## Distance to the site's neighbours and maximum gap near the Fermi level of point defects in crystals that contain gallium

For 8 point defects in crystals that contain gallium, distance to the site's neighbours and maximum gap near the Fermi level were calculated with r2SCAN using VASP and are tabulated below.

| crystal | crystal structure | defect | mean distance to neighbours (Å) | max. gap near the Fermi level (eV) |
|---|---|---|---|---|
| CrGaO3 | R3c | 25% Ge | 1.94 | 2.241 |
| Al6GaN7 | R3m | 16.7% Si | 1.83 | 2.095 |
| Al3GaP4 | Cc | 12.5% C | 2.02 | 1.631 |
| GaAlAs2 | P3m1 | Be-doped, cell of 48 atoms | 2.30 | 1.354 |
| GaN | rock salt | 6.25% Co | 2.06 | 0.995 |
| GaAs | zinc blende | 12.5% Si | 2.39 | 0.834 |
| GaIn3Se3S | – | 16.7% Pb, sheet | 2.83 | 0.788 |
| GaIn3P4 | P-43m | 25% Te | 2.87 | 0.304 |

In most cases a crystal with a larger maximum gap near the Fermi level has a smaller distance to the site's neighbours. CrGaO3 with 25% Ge is an exception: its maximum gap near the Fermi level is larger than that of Al6GaN7 with 16.7% Si (2.241 eV against 2.095 eV), yet its distance to the site's neighbours is larger (1.94 Å against 1.83 Å). The mean maximum gap near the Fermi level is 1.693 eV among the 3 crystals that contain aluminium and 1.032 eV among the others. CrGaO3 with 25% Ge has the largest maximum gap near the Fermi level (2.241 eV), GaIn3P4 with 25% Te the smallest maximum gap near the Fermi level (0.304 eV).